The table holds mean nearest-neighbour distance and Debye temperature for 12 crystals of space group P4/mmm. The values come from SevenNet-0 calculations run in SevenNet 0.13.0.

```
crystal     mean nearest-neighbour distance (Å)  elastic Debye temperature (K)
Hg2TeSe                                  2.9922                            119
LiBi                                     3.1814                            126
CaTe3                                    3.1714                            173
MgZnSe2                                  2.7254                            306
CaMgSe2                                  2.8686                            319
Ba2CoNiO5                                2.0773                            342
AlFeNi6                                  2.4930                            400
Ba2SnPbO6                                2.2858                            404
AlRu2Si                                  2.5546                            413
Ba2ZrNbO6                                2.2584                            469
BaSrTiRuO6                               2.1482                            490
ZrHfCN                                   2.3167                            516
```

Debye temperature ranges from 119 K for Hg2TeSe to 516 K for ZrHfCN. Where the Debye temperature is higher, the mean nearest-neighbour distance is mostly smaller. ZrHfCN and Ba2CoNiO5 do not fit. The Debye temperature is higher for ZrHfCN (516 K against 342 K), while the mean nearest-neighbour distance of ZrHfCN is larger (2.3167 Å against 2.0773 Å). The 4 crystals that contain barium have a mean Debye temperature of 426 K, the others one of 296 K. Caution: not every crystal here is known to be makeable, and some exist only on paper.